I ran 8 point defects in crystals that contain titanium through VASP at the PBEsol level. The table gives their maximum shift of a host atom and defect formation energy.

```
crystal,crystal structure,defect,max. shift of a host atom (Å),defect formation energy (eV)
TiTaO4,Cmmm,"Ti-on-Ta antisite, cell of 24 atoms",0.09,-1.5
Ba3ZrTi2O9,Cmm2,"Ba vacancy (site 2 of 2), cell of 29 atoms",0.10,8.9
ZrTi2,P6/mmm,"Ti-on-Zr antisite, cell of 36 atoms",0.04,0.0
Ti3MoSi4,Pm,"Ti vacancy (site 1 of 3), cell of 31 atoms",0.23,2.7
TiPtSi,Pnma,"Si-on-Ti antisite, cell of 24 atoms",0.21,3.7
TiNbW2Si4,Pmm2,"Ti-on-W antisite (next to 4 Nb, 6 Si and 2 W), cell of 32 atoms",0.05,-1.3
Ti,hcp,"O interstitial, cell of 37 atoms",0.04,-6.0
BaSr2Ti3O9,P-3m1,"Ti vacancy (site 1 of 2), cell of 29 atoms",0.15,15.3
```

- If you sort by maximum shift of a host atom, the defect formation energy mostly rises along with it. A larger maximum shift of a host atom tends to mean a higher defect formation energy.
- It doesn't hold for every pair. The Ti-on-Ta antisite in TiTaO4 has a maximum shift of a host atom of 0.09 Å and the Ti-on-Zr antisite in ZrTi2 one of 0.04 Å. Still, the defect formation energy of the Ti-on-Ta antisite in TiTaO4 (-1.5 eV) is lower than that of the Ti-on-Zr antisite in ZrTi2 (0.0 eV).
- For defect formation energy, the Ti vacancy in BaSr2Ti3O9 is at the top with 15.3 eV. The O interstitial in Ti is at the bottom with -6.0 eV.

The defects are neutral. Their energies are for atoms exchanged with the pure elements.